Results for point defects in crystals that contain silver: change in volume per atom and distance to the site's neighbours

Below are calculated values of change in volume per atom and distance to the site's neighbours for 7 point defects in crystals that contain silver. All calculations used PET-OMAD-S in UPET 0.3.1.

```
crystal	crystal structure	defect	change in volume (%)	mean distance to neighbours (Å)
GaInCuAgTe4	I-4	12.5% Hg	0.48	2.785
In3Ag3Hg2Te8	P-4	Al-doped, cell of 32 atoms	-0.73	2.657
InAg3	Cu3Au type	Mg-doped, cell of 32 atoms	0.45	2.943
AgGaS2	I-42d	O-doped, cell of 32 atoms	-2.67	2.168
Al2NiAgRu	I4mm	Ir-doped, cell of 25 atoms	0.16	2.660
LaAgSb2	P4/nmm	25% Bi	1.37	2.943
AlNiCuAg	F-43m	Pb-doped, cell of 32 atoms	2.67	2.692
```

Sorting by distance to the site's neighbours shows a tendency: a larger distance to the site's neighbours is usually paired with a larger change in volume per atom. Mg-doped InAg3 departs from the tendency relative to Pb-doped AlNiCuAg: a larger distance to the site's neighbours (2.943 Å against 2.692 Å) with a smaller change in volume per atom (0.45 % against 2.67 %). Pb-doped AlNiCuAg has the largest change in volume per atom in the table, 2.67 %, and O-doped AgGaS2 the smallest, -2.67 %.